# Ionisation energy and mean nearest-neighbour distance, films with (001) faces

Entries: 6 films with (001) faces. For each, ionisation energy and mean nearest-neighbour distance as calculated with PBEsol+D3(BJ) (SIESTA 5.4.2).

<table>
<tr><th>crystal</th><th>crystal structure</th><th>film</th><th>ionisation energy (eV)</th><th>mean nearest-neighbour distance (Å)</th></tr>
<tr><td>KSbF6(001)</td><td>Fm-3m</td><td>4.5 Å</td><td>9.120</td><td>2.009</td></tr>
<tr><td>Mg4ZnO5(001)</td><td>Immm</td><td>7.4 Å</td><td>4.226</td><td>2.043</td></tr>
<tr><td>ZnO(001)</td><td>rock salt</td><td>12.8 Å</td><td>4.861</td><td>2.108</td></tr>
<tr><td>RbAgF2(001)</td><td>–</td><td>11 Å, Ag at the surface</td><td>6.262</td><td>2.477</td></tr>
<tr><td>RbKF2(001)</td><td>–</td><td>11 Å, K at the surface</td><td>5.850</td><td>2.661</td></tr>
<tr><td>RbF(001)</td><td>rock salt</td><td>8.4 Å</td><td>5.429</td><td>2.748</td></tr>
</table>

Of all entries, KSbF6(001) has the highest ionisation energy and Mg4ZnO5(001) the lowest (9.120 eV and 4.226 eV). No clear relation between mean nearest-neighbour distance and ionisation energy in this table.